Distance to the site's neighbours and change in volume per atom in a set of point defects in crystals that contain phosphorus

Below are distance to the site's neighbours and change in volume per atom for 8 point defects in crystals that contain phosphorus. They come from calculations with MACE-MPA-0+D3(BJ), carried out in MACE.

```
crystal,crystal structure,defect,mean distance to neighbours (Å),change in volume (%)
Al2Ga2PN3,Pm,"O-doped, cell of 32 atoms",2.1634,1.00
GeP,C2/m,"Si-doped, cell of 36 atoms",2.3347,-0.36
GaP,R-3m,"Ge-doped, cell of 52 atoms",2.3928,-0.26
Zn3P2,P4_2/nmc,"As-doped, cell of 40 atoms",2.4309,0.74
Al2AsP,P-4m2,12.5% Ge,2.4418,1.27
CaZn2P2,C2/m,"8.33% Si, +1.5% biaxial strain in the (11-20) plane",2.4459,0.33
SnSbPS6,R3,"In-doped, cell of 36 atoms",2.6721,-0.50
LiMgP,P-62m,16.7% Te,2.8537,6.15
```

Across these crystals, the change in volume per atom does not follow the distance to the site's neighbours in any obvious way. LiMgP with 16.7% Te has the largest change in volume per atom here, at 6.15 %, and In-doped SnSbPS6 the smallest, at −0.50 %.